Crystals that contain silicon and their calculated density and net spin moment per atom

What you see in the table are the density and net spin moment per atom of 11 crystals that contain silicon, calculated with PBEsol using the unnamed code. We didn't compute the mean atomic mass. It is set by the formula of each crystal.

| crystal | structure | mean atomic mass (u) | density (g/cm³) | net moment per atom (μB) |
|---|---|---|---|---|
| CrIr3Si4 | R3 | 92.62 | 11.77 | 0.09 |
| MnRh2Si | I4/mmm | 72.21 | 9.30 | 1.08 |
| Co2Pd4Si3 | Amm2 | 69.76 | 9.04 | 0.08 |
| DyMn2Si2 | I4/mmm | 65.71 | 7.25 | 1.64 |
| LaPrZn6Si4 | P6/mmm | 65.37 | 6.29 | 0.19 |
| CrCoRuSi | F-43m | 60.02 | 8.48 | 0.75 |
| Mn3Si | Pm-3n | 48.22 | 7.55 | 0.40 |
| Fe2Si | I4/mmm | 46.59 | 7.45 | 0.75 |
| Fe2Si | P6_3/mmc | 46.59 | 7.15 | 1.03 |
| Fe6Si2B | P-62m | 44.67 | 7.15 | 1.33 |
| MgMnCu4Si2S8 | Pm | 40.38 | 3.72 | 0.31 |

Sorting by mean atomic mass tells you little about the net spin moment per atom. The two don't follow each other in any obvious way in this set. DyMn2Si2 and LaPrZn6Si4 have nearly the same mean atomic mass, 65.71 u and 65.37 u, but their net spin moment per atom differs clearly: 1.64 μB against 0.19 μB. Of all the crystals here, DyMn2Si2 has the largest net spin moment per atom, at 1.64 μB, and Co2Pd4Si3 has the smallest, at 0.08 μB.